**Minimum optical phonon frequency and mean nearest-neighbour distance of crystals that contain oxygen**

We calculated the minimum optical phonon frequency and mean nearest-neighbour distance of 14 crystals that contain oxygen with SevenNet-l3i5, using SevenNet 0.13.0, and collect the values below.

```
crystal     structure  min. optical phonon at Γ (cm⁻¹)  mean nearest-neighbour distance (Å)
Ca2HfRuO6        C2/m                            100.5                                 2.09
Sc2Zr2O7        Fd-3m                           -170.1                                 2.13
ScAlGaBiO6         R3                            132.4                                 2.00
NbPb2SbO6        Pmm2                           -166.7                                 2.07
WSbO5            Pnma                           -110.5                                 1.94
HfNiO3            R-3                            110.1                                 2.04
BaZnSeO            Pm                             23.5                                 2.28
NbAlO2           R-3m                           -310.6                                 2.07
Sr2RuSnO6        I4/m                            -75.7                                 2.14
LaScAl2O6         R32                           -198.7                                 1.98
ScIn3O6            R3                            125.9                                 2.13
ScNbO4          P-4m2                           -168.3                                 2.03
HfSnPb2O6        P4mm                            -72.6                                 2.17
BaCaRu2O6      P4/mmm                            -94.1                                 2.14
```

We find no clear link between the mean nearest-neighbour distance and the minimum optical phonon frequency for this set of crystals. The mean nearest-neighbour distance barely separates Sr2RuSnO6 (2.14 Å) from ScIn3O6 (2.13 Å), while the minimum optical phonon frequency does: -75.7 cm⁻¹ against 125.9 cm⁻¹. The phonon table lists imaginary frequencies as negative values. Any such value shows that the structure in its present form is not stable. Whether each of these crystals can actually be made is not settled by such calculations, and some are known only on paper.